Films that contain gallium: calculated minimum direct gap and ionisation energy

Calculated values of the minimum direct gap and ionisation energy are reported here for 12 films that contain gallium. All calculations were carried out in CP2K at the LDA level.

```
crystal              crystal structure                     film  minimum direct gap (eV)  ionisation energy (eV)
AlGaO3(100)                       C2/m                   11.8 Å                    3.369                     7.4
GaN(110)                   zinc blende                    9.7 Å                    1.655                     6.1
GaAlN2(11-20)                     P3m1                    4.8 Å                    1.635                     5.7
GaInSbN(11-20)                     R3m                    3.9 Å                    1.613                     5.3
Sc2Al4Ga3N9(010)                     –  14 Å, Sc at the surface                    1.596                     3.6
Al2GaAs2P(010)                    Imm2                   11.9 Å                    1.585                     5.3
GaTlAsP(11-20)                     R3m                    4.1 Å                    1.479                     5.3
Al5Ga3In2N10(11-20)                  –   8 Å, In at the surface                    1.457                     5.5
GaInSb2(11-20)                    P3m1                    8.9 Å                    1.147                     4.9
GaCuTe2(110)                         –   8 Å, Te at the surface                    1.072                     4.9
GaIn2As3(100)                     Imm2                    8.4 Å                    0.936                     5.0
AlGa2In2As5(010)                    Cm                    6.1 Å                    0.656                     5.1
```

A tendency is seen for the minimum direct gap to rise with the ionisation energy: a higher ionisation energy mostly goes with a larger minimum direct gap. Against the trend, a higher ionisation energy is found for AlGa2In2As5(010) than for Sc2Al4Ga3N9(010) (5.1 eV and 3.6 eV), whereas the minimum direct gap of AlGa2In2As5(010) is smaller: 0.656 eV, compared with 1.596 eV. A deviation of the same kind is observed for Al5Ga3In2N10(11-20) relative to GaInSbN(11-20). The ionisation energy of Al5Ga3In2N10(11-20) is higher, at 5.5 eV against 5.3 eV, but a smaller minimum direct gap is obtained for it (1.457 eV against 1.613 eV). For the 5 entries that contain indium, the mean minimum direct gap comes to 1.162 eV. The other entries give a mean of 1.770 eV. The smallest minimum direct gap was calculated for AlGa2In2As5(010) and the largest for AlGaO3(100), with values of 0.656 eV and 3.369 eV respectively.